Band gap and maximum atomic spin moment of sheets that contain chlorine

For 11 sheets that contain chlorine, band gap and maximum atomic spin moment were calculated with r2SCAN, using VASP. The table gives the results. Geometries were taken from PBEsol relaxations done before these calculations.

| crystal | band gap (eV) | max. spin moment of an atom (μB) |
|---|---|---|
| CuCl2 | 0.8 | 0.55 |
| TiCrCl6 | 0.4 | 3.10 |
| MnCdCl4 | 3.1 | 4.52 |
| NiBrCl | 1.8 | 1.52 |
| FeClO | 0.4 | 4.10 |
| CrRuCl6 | 0.0 | 2.88 |
| NiCl2O8 | 3.1 | 1.70 |
| VCrCl6 | 0.0 | 2.95 |
| CoBrCl | 1.3 | 2.58 |
| Cu2Br3Cl | 0.4 | 0.49 |
| CrGaS2Cl2 | 0.8 | 2.98 |

In this table, maximum atomic spin moment and band gap show no clear relation. 4.52 μB for MnCdCl4 is the largest maximum atomic spin moment listed. The smallest is 0.49 μB, for Cu2Br3Cl. Of the crystals listed, 3 contain bromine. For them the maximum atomic spin moment averages 1.53 μB. The remaining crystals average 2.85 μB.